The density, mean nearest-neighbour distance and formation energy reported here for 9 crystals of space group Pmm2 are calculated values. They were obtained with SevenNet, using SevenNet-0. The column for the mean atomic mass contains no calculated results, since this quantity is determined by the formula.

| crystal | density (g/cm³) | mean atomic mass (u) | mean nearest-neighbour distance (Å) | formation energy (eV/atom) |
|---|---|---|---|---|
| Ba2TaBiO6 | 6.9 | 76.06 | 2.1474 | -2.4989 |
| HfTiSn2O6 | 6.6 | 55.98 | 2.0113 | -2.4396 |
| Sr2TaBiO6 | 6.3 | 66.12 | 2.1046 | -2.4795 |
| LiHf2AlO6 | 6.2 | 48.69 | 1.9752 | -2.9343 |
| Ca2TaBiO6 | 5.6 | 56.61 | 2.0649 | -2.4462 |
| ZrTi2SnO8 | 5.4 | 36.14 | 1.9839 | -2.6587 |
| Ta3NbS10 | 5.0 | 68.31 | 2.3442 | -0.6801 |
| KGaSeO | 3.6 | 50.95 | 2.2357 | -1.2001 |
| K2Ga2TeSO2 | 3.6 | 51.16 | 2.2459 | -1.1555 |

Where the mean nearest-neighbour distance is larger, the formation energy is mostly higher too. Counter to this tendency, the formation energy of Ba2TaBiO6 (-2.4989 eV/atom) is lower than that of HfTiSn2O6 (-2.4396 eV/atom), even though the mean nearest-neighbour distance of Ba2TaBiO6 is larger (2.1474 Å vs 2.0113 Å).

With -0.6801 eV/atom, Ta3NbS10 has the highest formation energy of all crystals in the table, whereas the formation energy of LiHf2AlO6 is lowest, at -2.9343 eV/atom. Along the series Ca2TaBiO6 -2.4462 eV/atom, Sr2TaBiO6 -2.4795 eV/atom, Ba2TaBiO6 -2.4989 eV/atom, in which one element is replaced by the one below it in the same group, the formation energy decreases at each step.